## Computed band gaps of crystals of space group Cm that contain oxygen

We calculated the band gaps of 13 crystals of space group Cm that contain oxygen with LDA. The calculations were run in VASP, and the results are collected in the table below. Before these calculations, the structures had been relaxed with another method, PBEsol. The mean atomic mass is given from the formula of each crystal. No calculation of the structure enters it.

```
crystal,band gap (eV),mean atomic mass (u)
Al3GaO6,3.85,25
AlGaO3,3.10,29
ScAlGa2O6,3.22,31
Ca5CdO6,2.32,34
YAlGa2O6,2.94,35
MgZn3O4,1.28,36
Sc2FeSbO6,0.41,36
HfTi3O8,1.86,38
AlGa2InO6,2.18,38
TiNb2MoO8,0.00,38
TiTaNb2O8,0.00,45
AlGa2BiO6,2.03,47
ZnCd3Hg2O6,0.00,75
```

The 6 crystals that contain gallium have a mean band gap of 2.89 eV. For the others the mean is 0.84 eV. The band gap and the mean atomic mass tend to run in opposite directions here. Where the band gap is larger, the mean atomic mass is mostly lower. AlGa2BiO6 and Sc2FeSbO6 show an exception. The band gap is larger for AlGa2BiO6 (2.03 eV, against 0.41 eV for Sc2FeSbO6), yet the mean atomic mass of AlGa2BiO6 is higher: 47 u against 36 u. Measured band gaps are usually larger than those calculated with LDA.